Table of minimum optical phonon frequency, mean nearest-neighbour distance, maximum zone-centre phonon frequency without LO shift and transverse speed of sound: crystals of four elements

The minimum optical phonon frequency, mean nearest-neighbour distance, maximum zone-centre phonon frequency without LO shift and transverse speed of sound of 9 crystals of four elements were computed in VASP at the PBE+D3(BJ) level and are listed here.

| crystal | structure | min. optical phonon at Γ (cm⁻¹) | mean nearest-neighbour distance (Å) | max. phonon at Γ, no LO shift (cm⁻¹) | transverse speed of sound (km/s) |
|---|---|---|---|---|---|
| AlB2PN2 | Cm | 177 | 1.591 | 1379.48 | 4.605 |
| CaMgHN | I4_1md | 120 | 2.198 | 1097.75 | 4.821 |
| BeCdSeS | P3m1 | 68 | 2.278 | 524.08 | 2.304 |
| AsPTe2Se | R3m | 60 | 2.743 | 292.54 | 2.260 |
| Ga4Te2SeS | Cm | 51 | 2.472 | 308.80 | 1.853 |
| Ga4Te2SeS | Pm | 50 | 2.474 | 306.63 | 1.852 |
| SrHgPBr | Pmm2 | 41 | 2.768 | 328.01 | 1.505 |
| YBiS2O | P4/nmm | 31 | 2.463 | 516.10 | 2.319 |
| BiPTe2S | R3m | 26 | 2.813 | 279.36 | 1.928 |

CaMgHN has the highest transverse speed of sound, 4.821 km/s, while SrHgPBr has the lowest, 1.505 km/s. Where the mean nearest-neighbour distance is larger, the transverse speed of sound is usually lower. AsPTe2Se and Ga4Te2SeS (Cm) run against this tendency: AsPTe2Se has the larger mean nearest-neighbour distance (2.743 Å against 2.472 Å), yet its transverse speed of sound is higher, 2.260 km/s against 1.853 km/s. Split by whether they contain sulfur, the crystals differ in mean transverse speed of sound: 2.051 km/s for those 5, 3.298 km/s for the others.